**Calculated minimum direct gaps for crystals of space group Cmc2_1**

The table lists the minimum direct gaps of 12 crystals of space group Cmc2_1, as calculated with HSE06 in VASP 6.6.1. The crystal structures were relaxed with PBEsol before these calculations. The mean atomic mass is not a calculated result but follows from the formula.

```
crystal    mean atomic mass (u)  minimum direct gap (eV)
Ti2SeN2                    40.5                    1.714
Ag2GeS3                    64.1                    1.716
Al3Sb2P                    59.2                    2.109
Si2P2S                     30.0                    2.167
MgCd2Se2S                  73.2                    2.510
YAl2N3                     30.8                    3.654
Ge2N2O                     37.9                    4.519
Hf2N2O                     80.2                    4.578
NaSi2N3                    20.2                    5.815
Al2O3                      20.4                    5.995
Si2N2O                     20.0                    6.527
Li2SiO3                    15.0                    7.421
```

Among the crystals listed, the minimum direct gap is largest for Li2SiO3 at 7.421 eV and smallest for Ti2SeN2 at 1.714 eV. Crystals with a larger minimum direct gap tend to have a lower mean atomic mass. Hf2N2O does not follow this tendency. Compared with Ti2SeN2, it has the larger minimum direct gap (4.578 eV against 1.714 eV), but the higher mean atomic mass (80.2 u against 40.5 u). The minimum direct gap of Ge2N2O (4.519 eV) is close to that of Hf2N2O (4.578 eV), while the mean atomic mass differs markedly: 37.9 u against 80.2 u. For the 5 crystals that contain oxygen, the minimum direct gap averages 5.808 eV. The remaining crystals average 2.812 eV.